Crystals of space group C2 that contain bismuth: density, mean nearest-neighbour distance, lattice parameter c and formation energy

For 8 crystals of space group C2 that contain bismuth, density, mean nearest-neighbour distance, lattice parameter c and formation energy were calculated with PBEsol, using the unnamed code. The results are collected below.

<table>
<tr><th>crystal</th><th>density (g/cm³)</th><th>mean nearest-neighbour distance (Å)</th><th>c (Å)</th><th>formation energy (eV/atom)</th></tr>
<tr><td>Li2In4Bi2SeS3</td><td>5.4</td><td>2.543</td><td>6.185</td><td>−0.5062</td></tr>
<tr><td>CuAuSn6Bi2</td><td>9.2</td><td>2.793</td><td>6.486</td><td>−0.0316</td></tr>
<tr><td>AuPdSn6Bi2</td><td>9.4</td><td>2.819</td><td>6.517</td><td>−0.1686</td></tr>
<tr><td>AgAuSn6Bi2</td><td>9.2</td><td>2.891</td><td>6.584</td><td>−0.0359</td></tr>
<tr><td>Sc2BiSbS4</td><td>4.9</td><td>2.571</td><td>6.272</td><td>−1.2531</td></tr>
<tr><td>NiAuSn6Bi2</td><td>9.3</td><td>2.737</td><td>6.466</td><td>−0.0970</td></tr>
<tr><td>Li2In4Bi2Se3S</td><td>5.6</td><td>2.581</td><td>6.248</td><td>−0.4899</td></tr>
<tr><td>AuPtSn6Bi2</td><td>10.0</td><td>2.822</td><td>6.513</td><td>−0.1780</td></tr>
</table>

The lattice parameter c ranges from 6.185 Å for Li2In4Bi2SeS3 to 6.584 Å for AgAuSn6Bi2. Crystals with larger lattice parameters c mostly have larger mean nearest-neighbour distances as well. AuPdSn6Bi2 and AuPtSn6Bi2 go against this. AuPdSn6Bi2 has the larger lattice parameter c (6.517 Å against 6.513 Å), yet its mean nearest-neighbour distance, 2.819 Å, is smaller than that of AuPtSn6Bi2, 2.822 Å. Averaged over the 3 crystals that contain sulfur, the lattice parameter c is 6.235 Å. For the remaining crystals it is 6.513 Å.